Crystals that contain oxygen compared by formation energy, minimum direct gap, mean nearest-neighbour distance and effective electron mass

This table gives the formation energy, minimum direct gap, mean nearest-neighbour distance and effective electron mass of 7 crystals that contain oxygen. The figures were calculated, using RPBE within the unnamed code.

```
crystal,structure,formation energy (eV/atom),minimum direct gap (eV),mean nearest-neighbour distance (Å),electron mass (mₑ)
KSc2TaO6,P4mm,-2.677,1.8,2.0780,3.244
BaCaHfTiO6,F-43m,-2.968,2.5,2.1833,0.698
BaHfTiSnO6,F-43m,-2.555,2.5,2.1941,0.785
KLa2TaO6,P4mm,-2.777,2.4,2.2199,0.482
Li8S3O,Pm-3m,-1.332,3.1,2.3013,0.471
Li8Se3O,Pm-3m,-1.239,2.5,2.3690,0.417
Li8Te3O,Pm-3m,-1.044,1.8,2.4702,0.382
```

The formation energy ranges from -2.968 eV/atom for BaCaHfTiO6 up to -1.044 eV/atom for Li8Te3O. The formation energy and the mean nearest-neighbour distance tend to rise together: a higher formation energy mostly goes with a larger mean nearest-neighbour distance. The trend does not hold for KSc2TaO6 and BaCaHfTiO6. Although the formation energy of KSc2TaO6 is higher (-2.677 eV/atom against -2.968 eV/atom), its mean nearest-neighbour distance of 2.0780 Å is smaller than the 2.1833 Å of BaCaHfTiO6. Down the group, the formation energy climbs steadily: Li8S3O -1.332 eV/atom, Li8Se3O -1.239 eV/atom, Li8Te3O -1.044 eV/atom.